We calculate the density and lattice parameter a of 10 crystals with the cubic perovskite structure that contain oxygen with SevenNet-0, using SevenNet 0.13.0, and collect the values in the table below. The mean atomic mass in the table is not a result of the calculations but follows from the formula.

\begin{tabular}{lrrr}
\hline
crystal & density (g/cm³) & a (Å) & mean atomic mass (u) \\
\hline
BaBiO3 & 7.539 & 4.4285 & 78.86 \\
ZrSnO3 & 5.801 & 4.1952 & 51.59 \\
HfSnO3 & 8.056 & 4.1438 & 69.04 \\
SrNbO3 & 5.552 & 4.0887 & 45.70 \\
HfGeO3 & 7.269 & 4.0882 & 59.82 \\
GeSnO3 & 5.957 & 4.0559 & 47.87 \\
BaTiO3 & 5.893 & 4.0354 & 46.64 \\
YScO3 & 4.641 & 4.0222 & 36.37 \\
NaTaO3 & 6.623 & 3.9825 & 50.39 \\
LaAlO3 & 6.415 & 3.8113 & 42.78 \\
\hline
\end{tabular}

- BaBiO3 has the largest lattice parameter a in the table, 4.4285 Å, and LaAlO3 has the smallest, 3.8113 Å.
- In most cases, a crystal with a larger lattice parameter a also has a higher mean atomic mass.
- SrNbO3 and NaTaO3 go against this tendency: SrNbO3 has the larger lattice parameter a (4.0887 Å against 3.9825 Å), yet its mean atomic mass is lower (45.70 u against 50.39 u).